This table holds calculated ionisation energy and minimum direct gap for 10 films with (001) faces. The method is HSE06@PBE, and the program is GPAW 26.7.0. The geometries come from an earlier relaxation with r2SCAN, not from the method used for the values.

```
crystal      crystal structure    film  ionisation energy (eV)  minimum direct gap (eV)
BaTeO3(001)             P2_1/m   6.8 Å                     6.2                     5.14
InI(001)                  Cmcm   7.0 Å                     5.7                     2.64
GeO2(001)             P4_12_12   9.0 Å                     9.4                     4.08
GeSnO4(001)             I4_1/a  10.7 Å                     9.2                     3.07
NaBrO3(001)              P2_13  13.3 Å                     7.9                     6.21
BaO2(001)               I4/mmm  10.1 Å                     5.7                     4.11
HfO2(001)             P4_2/mnm   6.4 Å                     7.6                     5.84
MgSe(001)            rock salt  10.9 Å                     5.9                     3.27
NaF(001)             rock salt  11.4 Å                     8.6                     7.79
MgGeO3(001)               Pnma   7.4 Å                     8.0                     3.46
```

GeO2(001) and BaO2(001) have nearly the same minimum direct gap, 4.08 eV and 4.11 eV, but clearly different ionisation energies: 9.4 eV against 5.7 eV. In this table the minimum direct gap and the ionisation energy show no clear relation. If we group by whether the crystals contain germanium, the 3 that do average 8.9 eV in ionisation energy, and the others 6.8 eV.